### Lattice parameter b and volume per atom for a set of crystals of space group Imma that contain silver

The following table contains the lattice parameter b and volume per atom of 6 crystals of space group Imma that contain silver. All values are calculated, using PBEsol in GPAW 26.7.0.

```
crystal,b (Å),volume per atom (Å³)
InAg,4.790,20.156
AlCuAg,5.306,15.269
InCuAg,5.395,16.867
MgCuAg,5.457,16.316
CdCuAg,5.532,16.380
CuAgHg,5.586,16.833
```

Of the crystals in the table, CuAgHg has the largest lattice parameter b (5.586 Å) and InAg the smallest (4.790 Å). The lattice parameter b and the volume per atom do not appear to be related in any clear way here.